Below are the density, volume per atom and minimum optical phonon frequency of 15 crystals that contain scandium. All values were calculated with SevenNet-0 using SevenNet 0.13.0.

```
crystal     structure  density (g/cm³)  volume per atom (Å³)  min. optical phonon at Γ (cm⁻¹)
Sc2GaN3         P-3m1             5.15                 10.83                               98
Sc2Os2O7        Fd-3m             7.81                 11.25                               84
Lu2ScAlO6      P4/mmm             7.59                 11.33                             -262
ScTaN2F2        P-4m2             7.08                 11.42                              -65
YScGa2O6        P-3m1             5.08                 12.07                              104
Y3ScGa2N6        C2/m             5.83                 12.70                               67
LaSc2FeO6         R32             4.94                 12.80                             -196
ScAl2InN4       P-42m             4.35                 12.86                              166
LaSc2AlO6       P-3m1             4.38                 13.34                             -188
Sc3Al2InN6       P3m1             3.97                 13.50                               63
ScAuF4           R-3m             6.29                 14.00                               49
La2LuScO6          Pm             6.68                 14.75                               61
ScV4N5         P4/mmm             3.44                 15.37                              -36
Y2ScClO4       P4/mmm             4.14                 16.16                              -61
NaMg4Sc         F-43m             1.79                 25.48                               92
```

With 7.81 g/cm³, Sc2Os2O7 has the highest density listed, while NaMg4Sc has the lowest at 1.79 g/cm³. The table shows a tendency for a larger volume per atom to go along with a lower density.

Compared with LaSc2FeO6, La2LuScO6 has the larger volume per atom (14.75 Å³ against 12.80 Å³), yet its density, at 6.68 g/cm³ against 4.94 g/cm³, is higher. Heavier atoms explain why La2LuScO6 is denser than LaSc2FeO6 even with a larger volume per atom. Its mean atomic mass is 59 u, compared with 38 u for LaSc2FeO6, and density is mean atomic mass divided by volume per atom. As is usual for phonon tables, imaginary frequencies appear with a negative sign. A structure with such a frequency is not stable in this form. Whether every crystal listed here can actually be made is not settled by these calculations. Some are known only on paper.